Calculated with r2SCAN in GPAW, the band gap, density and volume per atom of 18 crystals that contain chlorine are collected in the table below.

\begin{tabular}{lrrr}
\hline
crystal & band gap (eV) & density (g/cm³) & volume per atom (Å³) \\
\hline
MgHCl (P6\_3/mmc) & 3.75 & 1.711 & 19.65 \\
YCl3 (ReO3 type) & 4.51 & 2.234 & 36.28 \\
RbK2SbCl6 (Fm-3m) & 3.64 & 2.258 & 36.63 \\
Cs2NaYCl6 (Fm-3m) & 5.64 & 3.171 & 30.92 \\
ScAg3Cl4F2 (I4/mmm) & 3.02 & 3.226 & 28.23 \\
Rb2LaAgCl6 (Fm-3m) & 3.99 & 3.232 & 32.39 \\
CsGeCl3 (R3m) & 2.20 & 3.273 & 31.65 \\
RbICl2 (R-3m) & 2.35 & 3.508 & 33.52 \\
CsClO3 (R3m) & 5.71 & 3.673 & 19.56 \\
InCl3 (R-3c) & 2.64 & 3.726 & 24.64 \\
CsSnIBrCl (Pmmm) & 0.46 & 4.008 & 40.92 \\
Rb2GaAuCl6 (Fm-3m) & 0.00 & 4.118 & 26.23 \\
CdSnPbCl6 (P312) & 2.17 & 4.208 & 28.54 \\
AgCl (P6\_3/mmc) & 1.77 & 4.692 & 25.36 \\
V2Cl (C222) & 0.00 & 5.011 & 15.17 \\
TlCl (rock salt) & 2.63 & 6.034 & 33.00 \\
HfBN2Cl (I-4m2) & 3.32 & 6.218 & 13.50 \\
Pt2NCl (P-4m2) & 0.00 & 11.771 & 15.51 \\
\hline
\end{tabular}

As a general tendency, a higher density goes with a smaller band gap in this table. Against the tendency, HfBN2Cl shows a higher density than CsSnIBrCl (6.218 g/cm³ vs. 4.008 g/cm³), while its band gap is larger (3.32 eV vs. 0.46 eV). For Cs2NaYCl6 and ScAg3Cl4F2, density is almost identical at 3.171 g/cm³ and 3.226 g/cm³, whereas band gap differs clearly, at 5.64 eV and 3.02 eV. The highest density in the table belongs to Pt2NCl (11.771 g/cm³), the lowest to MgHCl (1.711 g/cm³).